# Crystals that contain oxygen, with computed maximum atomic spin moment and formation energy

For 17 crystals that contain oxygen, the maximum atomic spin moment and formation energy were calculated with PBE+U, using VASP, and the results are collected in the following table.

| crystal | structure | max. spin moment of an atom (μB) | formation energy (eV/atom) |
|---|---|---|---|
| Mg3V2O8 | Cmce | 0.0 | -2.770 |
| NaLiVO3 | C2/m | 1.0 | -2.323 |
| Ni2CuAgO4 | P6_3/mmc | 1.6 | -0.906 |
| Ni6CuO8 | Fm-3m | 1.8 | -1.127 |
| NiBiAsO5 | P-1 | 1.8 | -1.653 |
| KV4O8 | Cm | 1.8 | -2.499 |
| CaLaCoO4 | P2_12_12_1 | 1.9 | -2.794 |
| NaTi2V3O8 | Cm | 2.5 | -2.742 |
| KCr2O4 | Pnma | 2.9 | -2.096 |
| Ba3MnCr2O9 | C2 | 3.0 | -2.567 |
| BaSr2Mn6O12 | P3 | 4.0 | -2.282 |
| Sr4VFe8O17 | C2 | 4.3 | -2.148 |
| MgMn5O8 | C2 | 4.5 | -2.200 |
| Nb2Mn2Zn2O9 | P-3c1 | 4.6 | -2.444 |
| MnZnTe3O8 | C2 | 4.6 | -1.671 |
| Mn3B2O6 | Pnnm | 4.6 | -2.433 |
| MnCo2P2O8 | P2_1/c | 4.7 | -2.284 |

For the crystals listed here, the maximum atomic spin moment cannot be predicted from the formation energy in any clear way. If NiBiAsO5 is compared with MnZnTe3O8, the values of formation energy, -1.653 eV/atom and -1.671 eV/atom, are seen to be close, while those of maximum atomic spin moment, 1.8 μB and 4.6 μB, are not. If the crystals that contain nickel are taken separately, 3 in number, their mean formation energy is found to be -1.229 eV/atom, compared with -2.375 eV/atom for the remainder. Of the crystals listed, Ni2CuAgO4 has the highest formation energy (-0.906 eV/atom), while CaLaCoO4 has the lowest formation energy (-2.794 eV/atom).